Using UPET 0.3.1 with PET-OMat-S+D3(BJ), the isotopically pure lattice thermal conductivity at 300 K, maximum zone-centre phonon frequency without LO shift and minimum optical phonon frequency were calculated for 7 crystals that contain silicon, and the table below gives the values.

```
crystal,"lattice thermal conductivity at 300 K, single isotopes (W/(m K))","max. phonon at Γ, no LO shift (cm⁻¹)",min. optical phonon at Γ (cm⁻¹)
CdSiAs2 (I-42d),5.84,387,40.52
AuSi2P3 (Imm2),9.23,529,68.54
CuSi2P3 (Imm2),21.28,532,92.94
ZnSiN2 (R-3m),13.32,734,101.83
SiC (wurtzite),591.47,834,258.86
SiGeO4 (Cmmm),51.20,862,146.85
SiO2 (P3_121),8.16,1129,124.98
```

The isotopically pure lattice thermal conductivity at 300 K spans from 5.84 W/(m K) for CdSiAs2 up to 591.47 W/(m K) for SiC. In most cases, a crystal with a higher minimum optical phonon frequency also has a higher isotopically pure lattice thermal conductivity at 300 K. Against this trend, SiO2 has a higher minimum optical phonon frequency than CuSi2P3 (124.98 cm⁻¹ and 92.94 cm⁻¹), but an isotopically pure lattice thermal conductivity at 300 K that is lower, 8.16 W/(m K) as opposed to 21.28 W/(m K).